Listed below are the maximum zone-centre phonon frequency without LO shift and mean nearest-neighbour distance of 7 crystals of space group R-3m. All values are calculated, with PBE+D3 as the method and CP2K as the program.

```
crystal,"max. phonon at Γ, no LO shift (cm⁻¹)",mean nearest-neighbour distance (Å)
Li7Cu2N3,835,1.97
Li7Au2N3,796,2.03
SiGe,466,2.39
As2Se3,251,2.68
K4HgAs2,221,3.01
In2Se3,197,2.74
Bi2Te3,140,3.13
```

Of the crystals in the table, Bi2Te3 has the largest mean nearest-neighbour distance, at 3.13 Å, and Li7Cu2N3 the smallest, at 1.97 Å. Crystals with a higher maximum zone-centre phonon frequency without LO shift tend to have a smaller mean nearest-neighbour distance, although the relation is not strict. This does not hold for K4HgAs2 and In2Se3. The maximum zone-centre phonon frequency without LO shift is 221 cm⁻¹ for K4HgAs2 and 197 cm⁻¹ for In2Se3, while the mean nearest-neighbour distance is 3.01 Å and 2.74 Å, so the mean nearest-neighbour distance of K4HgAs2 is larger.